Young's modulus, minimum optical phonon frequency and bulk modulus of crystals that contain arsenic

The table gives calculated values of the Young's modulus, minimum optical phonon frequency and bulk modulus for 12 crystals that contain arsenic. The calculations were done in MACE with MACE-MPA-0.

```
crystal             Young's modulus (GPa)  min. optical phonon at Γ (cm⁻¹)  bulk modulus (GPa)
Fe3Rh3AsP2 (Pm)                     165.9                             75.4               187.5
AlPtIrAs (Pmn2_1)                   133.7                             58.1               159.8
Fe2SbAsS2 (P-1)                     215.8                            105.4               126.3
AlGa2BAs2N2 (P3m1)                   94.3                             54.8                87.0
Al2Ga6As7N (P3m1)                    74.4                             29.6                73.2
AlGa2BAs4 (Pm)                       86.9                             66.5                69.9
Al3SbAs2 (I-4m2)                     77.2                             76.8                67.3
EuZn2AsP (P3m1)                      82.9                             77.5                62.2
GaIn4As5 (R3m)                       57.0                             31.1                52.7
AlInSbAs (Pmm2)                      59.4                             58.6                51.8
Al3In2Sb4As (Imm2)                   58.1                             39.3                49.0
In6Sb5As (Cm)                        45.7                             35.3                41.7
```

Crystals with a higher Young's modulus mostly have a higher bulk modulus as well, although this is a tendency and not a strict rule. An exception is EuZn2AsP: its Young's modulus is higher than that of Al2Ga6As7N (82.9 GPa against 74.4 GPa), yet its bulk modulus is lower (62.2 GPa against 73.2 GPa). Looking at the Young's modulus, the two ends of the range are Fe2SbAsS2 with 215.8 GPa and In6Sb5As with 45.7 GPa.